Results for crystals of space group Cmcm that contain bromine: effective hole mass, mean nearest-neighbour distance, density and minimum direct gap

Using VASP with r2SCAN, we computed the effective hole mass, mean nearest-neighbour distance, density and minimum direct gap of 6 crystals of space group Cmcm that contain bromine. The table gives the values.

```
crystal   hole mass (mₑ)  mean nearest-neighbour distance (Å)  density (g/cm³)  minimum direct gap (eV)
TlCu2Br3            1.34                                2.611              5.8                    2.211
CsCu2Br3            2.06                                2.670              4.7                    1.896
InBr                0.32                                2.989              5.0                    1.633
TlBr                0.48                                3.135              6.9                    2.544
NaBBr4              2.34                                2.187              3.2                    4.870
AgBr                0.78                                2.856              6.7                    2.094
```

- The mean nearest-neighbour distance ranged from 2.187 Å for NaBBr4 to 3.135 Å for TlBr.
- In most cases, the crystals with the larger effective hole mass showed the smaller mean nearest-neighbour distance.
- Comparing CsCu2Br3 with TlCu2Br3 gave an exception. CsCu2Br3 had a larger effective hole mass, 2.06 mₑ against 1.34 mₑ, and still a mean nearest-neighbour distance that was larger, 2.670 Å against 2.611 Å.